Let us work through a set of 12 crystals of space group P4/mmm. Their Poisson's ratio, minimum optical phonon frequency and density were calculated with CP2K 2026.2 at the LDA level and are listed below.

```
crystal      Poisson's ratio  min. optical phonon at Γ (cm⁻¹)  density (g/cm³)
NiCu2Hg                 0.34                           106.61             12.5
GaInS2                  0.33                            64.83              5.3
CdHgTeSe                0.32                            22.34              8.8
ZnSnTeSe                0.30                           -95.85              6.7
CdSnTeSe                0.30                           -37.27              7.0
ScInN2                  0.25                           148.18              6.7
SnPb3Te3Se              0.25                           -38.81              8.2
Ge2Sn2TeSe3             0.24                          -108.10              6.3
GeSnTeSe                0.23                          -109.17              6.4
TiVCN                   0.22                           266.12              5.8
Ge2SeS                  0.20                          -119.72              5.4
ScAlN2                  0.19                           201.70              4.3
```

There is no obvious tendency linking Poisson's ratio and minimum optical phonon frequency among these crystals. Look at the signs in the phonon table. Any negative entry is how an imaginary frequency is written, and an imaginary frequency tells us the structure is not stable in this form.